Consider the 19 point defects in crystals that contain sulfur in the table below, whose maximum gap near the Fermi level and maximum atomic spin moment have been obtained from PBE calculations run in CP2K 2026.2. We start from structures that had already been relaxed with PBEsol.

```
crystal	crystal structure	defect	max. gap near the Fermi level (eV)	max. spin moment of an atom (μB)
SiSeS	P1	8.33% P	1.8	0.8
Sc2SO2	P6_3/mmc	Ti-doped, cell of 30 atoms	1.7	0.9
ZnCdC4S4N4	I-4	N vacancy, cell of 27 atoms	1.6	0.7
Cs6ZnSnS6	Cm	P-doped, cell of 28 atoms	1.6	0.8
BaS	rock salt	As-doped, cell of 32 atoms	1.5	0.8
InS	–	In vacancy, sheet, cell of 35 atoms	1.5	0.1
GaS	–	Ga-on-S antisite, sheet, cell of 36 atoms	1.3	0.3
In2SeS	–	11.1% Sb, sheet	1.2	0.5
CdZnS2	P3m1	Mn-doped, cell of 32 atoms	1.2	4.6
Al2SeS	–	As-doped, sheet, cell of 36 atoms	1.1	0.6
HfSeS	–	Se vacancy, sheet, cell of 35 atoms	1.1	0.0
Y2Se2S	P-6m2	Y vacancy (6-fold site), −1% biaxial strain in the (0001) plane, cell of 34 atoms	0.8	0.2
RbYSO	Pmm2	P-doped, cell of 32 atoms	0.7	0.8
Fe2TeSO8F2	C2	Ni-doped, cell of 28 atoms	0.6	4.1
Lu2MnS4	spinel	C interstitial, cell of 29 atoms	0.6	4.7
KCrAs2S7	C2	Te-doped, cell of 33 atoms	0.6	3.0
Sb2TeSeS	–	Se-on-Sb antisite (next to 3 S and 3 Se), sheet, cell of 35 atoms	0.6	0.2
W2MoS6	–	Mo-on-S antisite (next to 2 Mo and 1 W), sheet, cell of 27 atoms	0.6	2.2
KNiPS4	P4_2/mnm	Ba-doped, cell of 28 atoms	0.4	0.3
```

In this set of crystals, knowing the maximum gap near the Fermi level tells us little about the maximum atomic spin moment. The maximum atomic spin moment is largest for the C interstitial in Lu2MnS4, at 4.7 μB, and smallest for the Se vacancy in HfSeS, at 0.0 μB.